# Volume per atom, density, maximum zone-centre phonon frequency without LO shift and formation energy of crystals that contain phosphorus

This table gives calculated volume per atom, density, maximum zone-centre phonon frequency without LO shift and formation energy of 7 crystals that contain phosphorus. The calculations were done with PBE+D3 in VASP 6.6.1.

| crystal | volume per atom (Å³) | density (g/cm³) | max. phonon at Γ, no LO shift (cm⁻¹) | formation energy (eV/atom) |
|---|---|---|---|---|
| B2PN (Cm) | 9.67 | 2.860 | 1047.1 | −0.40 |
| BP (zinc blende) | 11.57 | 2.998 | 812.4 | −0.46 |
| Mg3P2 (P-3m1) | 18.98 | 2.359 | 345.9 | −0.71 |
| GaP (zinc blende) | 20.46 | 4.085 | 350.5 | −0.45 |
| AlP (zinc blende) | 20.53 | 2.344 | 433.9 | −0.64 |
| Zn2PCl (P3m1) | 22.32 | 3.667 | 351.6 | −0.46 |
| InP (zinc blende) | 25.90 | 4.674 | 290.5 | −0.25 |

In general, the maximum zone-centre phonon frequency without LO shift decreases as the volume per atom increases, though not in every case. AlP and Mg3P2 go against this. AlP has the larger volume per atom (20.53 Å³ against 18.98 Å³), yet its maximum zone-centre phonon frequency without LO shift, 433.9 cm⁻¹, is higher than that of Mg3P2, 345.9 cm⁻¹. The series BP 812.4 cm⁻¹, AlP 433.9 cm⁻¹, GaP 350.5 cm⁻¹, InP 290.5 cm⁻¹ replaces one element by the one below it in its group, and the maximum zone-centre phonon frequency without LO shift decreases every time.